Calculated band gaps for crystals that contain sulfur

We calculated band gaps for 15 crystals that contain sulfur with HSE06, running the unnamed code. The values follow. Relaxation of the structures was done earlier, with LDA. The mean atomic mass column follows directly from each formula.

| crystal | structure | band gap (eV) | mean atomic mass (u) |
|---|---|---|---|
| MnS | rock salt | 0.00 | 43 |
| MnZnS2 | P4/mmm | 0.00 | 46 |
| CdNiS2 | Fd-3m | 0.00 | 59 |
| LiS3N | R-3c | 0.00 | 23 |
| TiSnSO2 | Pmm2 | 0.27 | 46 |
| GeSnSeS3 | C2/m | 0.81 | 61 |
| InBiSO2 | I4mm | 1.09 | 78 |
| MoSO6 | P42_12 | 1.13 | 28 |
| Li2S3N2O3 | C2 | 1.23 | 19 |
| Cr2S3 | R-3 | 1.27 | 40 |
| Mg2CdHg2Te3S2 | Cm | 1.33 | 101 |
| Sn2SeS3 | R-3m | 1.44 | 69 |
| YNbSiGeS8 | I-4m2 | 1.51 | 45 |
| In2S3 | R-3 | 1.70 | 65 |
| Li2SN2O5 | C2 | 2.56 | 15 |

Knowing the mean atomic mass of a crystal here says little about its band gap.